The table lists the net spin moment per atom and formation energy of 7 crystals of space group Cmmm that contain cobalt, calculated with PBE in VASP. The mean atomic masses were not computed but derived from the formulas.

| crystal | mean atomic mass (u) | net moment per atom (μB) | formation energy (eV/atom) |
|---|---|---|---|
| Fe2CoPd | 69.26 | 1.9 | 0.042 |
| Fe2CoNi | 57.33 | 1.8 | -0.008 |
| Fe7Co5Ni2 | 57.35 | 2.1 | -0.018 |
| Fe2CoPt | 91.43 | 1.9 | -0.071 |
| YCoSn4 | 103.78 | 0.0 | -0.320 |
| Lu4Co2Ni11B4 | 71.74 | 0.1 | -0.356 |
| La11In9Co4 | 116.55 | 0.0 | -0.419 |

- Splitting the table by whether the crystals contain iron gives a mean net spin moment per atom of 1.9 μB for those 4 and 0.0 μB for the others.
- For most crystals, the larger the net spin moment per atom, the higher the formation energy.
- The trend does not always hold. Fe7Co5Ni2 has a larger net spin moment per atom than Fe2CoPd (2.1 μB against 1.9 μB), yet its formation energy is lower: -0.018 eV/atom compared with 0.042 eV/atom.